**Silver-doped crystals: substitution energy, change in volume per atom and distance to the site's neighbours**

The values of substitution energy, change in volume per atom and distance to the site's neighbours shown here for 17 silver-doped crystals were obtained from calculations with r2SCAN, run in the unnamed plane-wave code.

```
crystal      crystal structure                      defect  substitution energy (eV)  change in volume (%)  mean distance to neighbours (Å)
SrTiO3                  I4/mcm  Ag-doped, cell of 40 atoms                     11.77                 1.115                             2.04
Si2GeO6                     C2  Ag-doped, cell of 36 atoms                      9.12                 1.539                             1.99
GeO2                  P4_12_12  Ag-doped, cell of 24 atoms                      8.11                 5.067                             1.96
MgTi2O5                   Cmcm  Ag-doped, cell of 48 atoms                      7.09                 1.598                             2.23
CaZnO2                    P3m1  Ag-doped, cell of 48 atoms                      6.49                −0.472                             2.23
ZnO                zinc blende  Ag-doped, cell of 32 atoms                      4.19                 1.738                             2.22
In2S3                     R-3c  Ag-doped, cell of 40 atoms                      3.08                −0.345                             2.61
Sr2AlGa3Au4               C222  Ag-doped, cell of 30 atoms                      1.07                 0.158                             2.65
Sr2InPd2                  C2/c  Ag-doped, cell of 30 atoms                      1.00                −0.741                             2.83
CuBC4N4                  P-43m  Ag-doped, cell of 40 atoms                      1.00                 4.653                             2.22
AlCuPt2                 P4/mmm  Ag-doped, cell of 32 atoms                      0.91                 1.340                             2.76
HgS                zinc blende  Ag-doped, cell of 54 atoms                      0.78                −0.569                             2.51
ZrZn2              cubic Laves  Ag-doped, cell of 24 atoms                      0.66                 1.007                             2.63
CdHg4Te5                 I-4m2  Ag-doped, cell of 30 atoms                      0.57                −1.099                             2.77
Hg4TeSe3                  P3m1  Ag-doped, cell of 32 atoms                      0.38                −1.044                             2.69
WN                     WC type  Ag-doped, cell of 36 atoms                      0.36                 1.495                             2.36
Cu3SbTe4                 I-42m  Ag-doped, cell of 32 atoms                      0.19                 1.407                             2.74
```

There is a general tendency for a larger distance to the site's neighbours to go with a smaller change in volume per atom. The comparison of Ag-doped AlCuPt2 with Ag-doped HgS runs against the tendency: the distance to the site's neighbours of Ag-doped AlCuPt2 is larger (2.76 Å against 2.51 Å), whereas its change in volume per atom is larger (1.340 % against −0.569 %). The comparison of Ag-doped Cu3SbTe4 with Ag-doped CaZnO2 also runs against the tendency. The distance to the site's neighbours of Ag-doped Cu3SbTe4 is larger (2.74 Å versus 2.23 Å), but its change in volume per atom is larger (1.407 % versus −0.472 %). With distances to the site's neighbours of 2.23 Å and 2.22 Å, Ag-doped MgTi2O5 and Ag-doped CuBC4N4 are almost alike in this respect, but the change in volume per atom is 1.598 % for Ag-doped MgTi2O5 and 4.653 % for Ag-doped CuBC4N4.

Each defect is treated as neutral, and its energy is taken for atoms exchanged with the pure elements.